# Calculated effective electron mass, effective hole mass, minimum direct gap and density of crystals that contain rubidium

The following values of effective electron mass, effective hole mass, minimum direct gap and density were computed for 8 crystals that contain rubidium. All calculations were performed with PBE in GPAW.

| crystal | electron mass (mₑ) | hole mass (mₑ) | minimum direct gap (eV) | density (g/cm³) |
|---|---|---|---|---|
| Rb2Sr2I3Cl3 (Pmmm) | 0.40 | 2.105 | 3.7 | 3.0 |
| RbCa4AsO3 (P-6m2) | 0.37 | 2.092 | 1.7 | 2.7 |
| RbAgCl2 (P-3m1) | 0.38 | 1.654 | 2.6 | 3.9 |
| Rb2KScH6 (Fm-3m) | 0.82 | 1.645 | 3.0 | 2.3 |
| Rb3I2Br (P-3m1) | 0.36 | 1.516 | 3.7 | 3.3 |
| CsRbLi4Br6 (C2/m) | 0.36 | 0.987 | 4.2 | 3.4 |
| Rb2Pd3Te4 (Fddd) | 0.57 | 0.755 | 0.6 | 5.6 |
| CsRbGe2Br6 (P4/mmm) | 0.14 | 0.076 | 0.7 | 4.0 |

The highest density in the table is found for Rb2Pd3Te4, at 5.6 g/cm³, and the lowest density for Rb2KScH6, at 2.3 g/cm³. If the crystals are compared pairwise, the one with the higher density mostly has the smaller effective hole mass. The trend does not hold for Rb2Sr2I3Cl3 and Rb2KScH6: although Rb2Sr2I3Cl3 has the higher density of the two (3.0 g/cm³ against 2.3 g/cm³), its effective hole mass of 2.105 mₑ is larger than the 1.645 mₑ of Rb2KScH6. A further exception is given by RbAgCl2 and Rb3I2Br: RbAgCl2 has the higher density (3.9 g/cm³ against 3.3 g/cm³), yet its effective hole mass of 1.654 mₑ is larger than the 1.516 mₑ found for Rb3I2Br.